# Point defects in crystals that contain oxygen: computed outward shift of the neighbours, gap between filled and empty levels and maximum shift of a host atom

The table below gives the outward shift of the neighbours, gap between filled and empty levels and maximum shift of a host atom of 11 point defects in crystals that contain oxygen, all calculated with PBE in the unnamed code.

```
crystal     crystal structure                                              defect  mean outward shift of neighbours (Å)  gap between filled and empty levels (eV)  max. shift of a host atom (Å)
CsNaH2O2                   Pm                        Na vacancy, cell of 47 atoms                                 1.233                                     0.000                            1.9
SnSiO4                   Cmmm           O vacancy (4-fold site), cell of 23 atoms                                −0.222                                     2.188                            0.8
Sn3PbO8                  Cmmm           O vacancy (site 3 of 3), cell of 23 atoms                                −0.118                                     0.973                            0.7
NaCo5O3F5                  Cm  Co vacancy (next to 4 F and 2 O), cell of 27 atoms                                 0.125                                     0.000                            0.4
In2CdO4                spinel                         O vacancy, cell of 27 atoms                                −0.068                                     0.113                            0.3
BaSr2Ti3O9              P-3m1           O vacancy (site 2 of 2), cell of 29 atoms                                 0.188                                     0.000                            0.2
Sc2AsPO8                I-4m2                  P-on-As antisite, cell of 48 atoms                                −0.144                                     4.000                            0.2
Si3GeO8                  Cmmm                 Si-on-Ge antisite, cell of 48 atoms                                −0.074                                     3.650                            0.1
KTaO3        cubic perovskite                         O vacancy, cell of 39 atoms                                 0.071                                     0.000                            0.1
Cd2SnO4                  Pbam                 Sn-on-Cd antisite, cell of 28 atoms                                 0.029                                     0.034                            0.1
Mg3Zn5O8                   Cm   Mg-on-Zn antisite (site 1 of 4), cell of 32 atoms                                −0.015                                     1.696                            0.0
```

The outward shift of the neighbours and the gap between filled and empty levels mostly run opposite: where the outward shift of the neighbours is larger, the gap between filled and empty levels tends to be smaller. The P-on-As antisite in Sc2AsPO8 and the O vacancy in SnSiO4 go against this. The outward shift of the neighbours of the P-on-As antisite in Sc2AsPO8 is larger (−0.144 Å against −0.222 Å), but its gap between filled and empty levels is larger (4.000 eV against 2.188 eV).